# Band gap, mean nearest-neighbour distance, formation energy and density of states near the Fermi level in crystals that contain zinc

For 9 crystals that contain zinc I give here the band gap, mean nearest-neighbour distance, formation energy and density of states near the Fermi level. The values come from my own calculations with r2SCAN+D3(BJ), run in VASP 6.6.1.

```
crystal    structure  band gap (eV)  mean nearest-neighbour distance (Å)  formation energy (eV/atom)  DOS within 0.2 eV of the Fermi level (states/eV per atom)
ZnHgSe2         C2/m          0.000                                2.559                     -0.3089                                                        0.3
Zn3SiSe         P3m1          0.000                                2.434                      0.0177                                                        0.1
ZnCdSn2O4       Pmm2          0.000                                2.079                     -1.1966                                                        0.1
ZnSnN2         P-6m2          0.000                                1.981                      0.6664                                                        0.2
HfZnGa2O6      P-6m2          0.000                                1.968                     -2.1279                                                        0.1
ZnGeO3           R3m          0.000                                1.909                     -1.4584                                                        0.1
ZnGa2GeO6      P-6m2          0.000                                1.873                     -1.7173                                                        0.1
ZnGeN2         P-6m2          0.000                                1.865                      0.6134                                                        0.3
ZnSiN2         P-6m2          0.000                                1.802                      0.2824                                                        0.3
```

The mean nearest-neighbour distance does not follow the density of states near the Fermi level in any clear way here. In the series ZnSiN2 1.802 Å, ZnGeN2 1.865 Å, ZnSnN2 1.981 Å a single element is replaced by the next one down its group each time, and each replacement raises the mean nearest-neighbour distance. Of the crystals listed, ZnHgSe2 has the largest mean nearest-neighbour distance, 2.559 Å, and ZnSiN2 the smallest, 1.802 Å.